Listed here are 14 point defects in crystals that contain silicon together with their change in volume per atom and distance to the site's neighbours, each obtained from a SevenNet-l3i5 calculation in SevenNet.

```
crystal      crystal structure                      defect  change in volume (%)  mean distance to neighbours (Å)
Cu2HgSiTe4               I-42m  Sb-doped, cell of 40 atoms                  1.74                             2.87
W2MoSi6                   C2/m  Bi-doped, cell of 45 atoms                  2.28                             2.75
CoPtSi2                 Pmc2_1                    12.5% In                  3.72                             2.70
W3MoSi8                   Pmmm  Ge-doped, cell of 24 atoms                  0.95                             2.65
LaRu3Si2                P6/mmm                    16.7% Ga                  1.03                             2.64
CoSi                 CsCl type  Ag-doped, cell of 32 atoms                  4.05                             2.60
Nb3Co3Si2Ge                P-6                      25% Ga                  0.66                             2.60
Co8Si7Ge                    R3  Ni-doped, cell of 32 atoms                  0.32                             2.57
Li2Si                     R-3m  In-doped, cell of 24 atoms                  2.61                             2.55
Co3Si                 P6_3/mmc  Mn-doped, cell of 24 atoms                  0.46                             2.47
NiSi2                 fluorite  Sb-doped, cell of 24 atoms                  3.87                             2.47
Si4GeC5                    R3m  Sb-doped, cell of 40 atoms                  2.32                             2.09
Mg2SiO4                 spinel  Ga-doped, cell of 28 atoms                  3.20                             1.89
Si3N4                    Fd-3m                     3.12% C                  0.51                             1.85
```

In this table, the distance to the site's neighbours and the change in volume per atom show no clear relation to each other. LaRu3Si2 with 16.7% Ga and Ag-doped CoSi have nearly the same distance to the site's neighbours, 2.64 Å and 2.60 Å, but clearly different changes in volume per atom, 1.03 % and 4.05 %. Sb-doped Cu2HgSiTe4 shows the largest distance to the site's neighbours in the table (2.87 Å), while the smallest belongs to Si3N4 with 3.12% C (1.85 Å).